## Surface energy and minimum direct gap of selected films that contain silver

The following table summarizes calculated surface energy and minimum direct gap for 11 films that contain silver. The calculations employed PBE as implemented in GPAW.

<table>
<tr><th>crystal</th><th>crystal structure</th><th>film</th><th>surface energy (J/m²)</th><th>minimum direct gap (eV)</th></tr>
<tr><td>Ag2O(111)</td><td>Pn-3m</td><td>8.3 Å</td><td>0.49</td><td>0.520</td></tr>
<tr><td>SrAgSeF(100)</td><td>P4/nmm</td><td>4.2 Å</td><td>0.47</td><td>1.050</td></tr>
<tr><td>Na3Ag2Cl5(100)</td><td>C2/m</td><td>22.9 Å</td><td>0.37</td><td>2.361</td></tr>
<tr><td>Ag2SO4(001)</td><td>Fddd</td><td>15.3 Å</td><td>0.30</td><td>1.232</td></tr>
<tr><td>Ag3BrCl2(100)</td><td>Immm</td><td>8.0 Å</td><td>0.24</td><td>1.163</td></tr>
<tr><td>Cu3AgO2(0001)</td><td>R-3m</td><td>12.5 Å</td><td>0.19</td><td>0.900</td></tr>
<tr><td>CuAgAs2Te2(100)</td><td>Pmn2_1</td><td>6.5 Å</td><td>0.19</td><td>0.794</td></tr>
<tr><td>NaAg4Br5(100)</td><td>C2/m</td><td>6.0 Å</td><td>0.16</td><td>1.210</td></tr>
<tr><td>AgBr(001)</td><td>rock salt</td><td>5.8 Å</td><td>0.09</td><td>2.056</td></tr>
<tr><td>Ag2S(010)</td><td>Cmcm</td><td>3.7 Å</td><td>0.08</td><td>2.251</td></tr>
<tr><td>CuAgBr2(11-20)</td><td>R3m</td><td>8.4 Å</td><td>0.03</td><td>0.991</td></tr>
</table>

Of all entries, Ag2O(111) shows the highest surface energy, 0.49 J/m², whereas the surface energy of CuAgBr2(11-20), 0.03 J/m², is the lowest. A comparison of the minimum direct gap with the surface energy yields no discernible pattern across this set. For the 4 entries that contain bromine, the mean surface energy amounts to 0.13 J/m², as against 0.30 J/m² for the rest.